Crystals that contain zirconium: Drude plasma energy, c-axis product of resistivity and mean free path, density of states near the Fermi level and density

Let us work through a set of 14 crystals that contain zirconium. Their Drude plasma energy, c-axis product of resistivity and mean free path, density of states near the Fermi level and density were calculated with the unnamed code at the PBEsol level and are listed below.

| crystal | Drude plasma energy (eV) | c-axis product of resistivity and mean free path (×10⁻¹⁶ Ω m²) | DOS within 0.2 eV of the Fermi level (states/eV per atom) | density (g/cm³) |
|---|---|---|---|---|
| ZrAs (wurtzite) | 3.0 | 10.71 | 1.7 | 5.32 |
| ZrVC2 (P-6m2) | 3.6 | 10.05 | 0.3 | 5.42 |
| ZrTiN (P4/nmm) | 4.8 | 9.35 | 0.8 | 6.25 |
| Zr3C2 (R-3m) | 3.0 | 43.72 | 0.4 | 6.48 |
| Zr2VC3 (P-3m1) | 3.7 | 10.84 | 0.4 | 6.58 |
| Zr3CN (R3m) | 3.0 | 20.70 | 0.7 | 6.76 |
| Zr2TiIn (P4/mmm) | 4.2 | 16.03 | 0.9 | 6.94 |
| Zr2CN (P4/mmm) | 6.1 | 10.58 | 0.3 | 7.06 |
| ZrNbCN (R3m) | 6.3 | 12.88 | 0.3 | 7.60 |
| Zr2NbN3 (P-3m1) | 8.0 | 8.07 | 0.4 | 7.75 |
| Zr2TaC2N (P3m1) | 5.4 | 13.36 | 0.3 | 9.37 |
| ZrHfC2 (P-6m2) | 4.1 | 16.98 | 0.1 | 9.80 |
| ZrTaCu2 (P-6m2) | 4.3 | 15.00 | 0.6 | 10.49 |
| ZrHf2CN2 (P-3m1) | 7.3 | 9.46 | 0.3 | 11.42 |

There is a clear tendency here: where the Drude plasma energy is higher, the density is usually higher too. Compare Zr2CN and ZrHfC2. Zr2CN has the higher Drude plasma energy, 6.1 eV against 4.1 eV. But its density, 7.06 g/cm³, is lower than the 9.80 g/cm³ of ZrHfC2.